## Band gap and formation energy of crystals of space group R3 that contain nitrogen

We calculated the band gap and formation energy of 14 crystals of space group R3 that contain nitrogen with PBE, using CP2K, and collected the results in the table. Mean atomic masses were taken from the formulas, not from the calculations.

| crystal | band gap (eV) | mean atomic mass (u) | formation energy (eV/atom) |
|---|---|---|---|
| AlGa7As6N2 | 0.00 | 62.0 | -0.19 |
| Hf3Ge3N8 | 1.11 | 61.8 | -0.69 |
| Zr6CN3 | 0.00 | 60.1 | -1.26 |
| AlIn5N6 | 0.17 | 57.1 | -0.15 |
| AlIn2N3 | 0.54 | 49.8 | -0.35 |
| Ge3Sn3N8 | 0.52 | 49.0 | 0.32 |
| Sc3GaIn2N6 | 1.54 | 43.2 | -0.91 |
| Zr3Ge3N8 | 1.15 | 43.1 | -0.60 |
| Y2Sc3GaN6 | 1.37 | 38.9 | -1.49 |
| AlGa5N6 | 2.02 | 38.3 | -0.65 |
| AlGa2N3 | 2.35 | 34.7 | -0.80 |
| Zr3Si3N8 | 2.44 | 33.6 | -1.08 |
| Sc2AlN3 | 1.72 | 26.5 | -1.62 |
| AlB2N3 | 5.06 | 15.1 | -1.00 |

In most cases a crystal with a larger band gap than another has a lower mean atomic mass. One pair that goes against it is Hf3Ge3N8 (band gap 1.11 eV, mean atomic mass 61.8 u) and AlIn5N6 (band gap 0.17 eV, mean atomic mass 57.1 u). Hf3Ge3N8 has the larger band gap, yet its mean atomic mass is higher. The same happens with AlGa2N3 and Sc2AlN3: the band gap of AlGa2N3 is larger (2.35 eV against 1.72 eV), but its mean atomic mass of 34.7 u is higher than the 26.5 u of Sc2AlN3.